### Table of effective electron mass, electron affinity and effective hole mass for single layers that contain selenium

The table lists the effective electron mass, electron affinity and effective hole mass of 6 single layers that contain selenium, all calculated with optB88-vdW in CP2K.

| crystal | electron mass (mₑ) | electron affinity (eV) | hole mass (mₑ) |
|---|---|---|---|
| PbSe | 0.133 | 3.251 | 0.15 |
| Pb8Se5S3 | 0.150 | 3.096 | 0.17 |
| Pb2SeS | 0.156 | 3.062 | 0.17 |
| HfSe2 | 0.322 | 5.132 | 0.18 |
| Pb8SeS7 | 0.168 | 2.861 | 0.19 |
| Hf3Se5S | 0.362 | 5.206 | 0.20 |

Crystals with a larger effective hole mass mostly have a larger effective electron mass as well. Pb8SeS7 and HfSe2 break the tendency. The effective hole mass is larger for Pb8SeS7 (0.19 mₑ, against 0.18 mₑ), while the effective electron mass is smaller for Pb8SeS7 (0.168 mₑ, against 0.322 mₑ). Of all entries, Hf3Se5S shows the largest effective hole mass (0.20 mₑ), while PbSe shows the smallest effective hole mass (0.15 mₑ).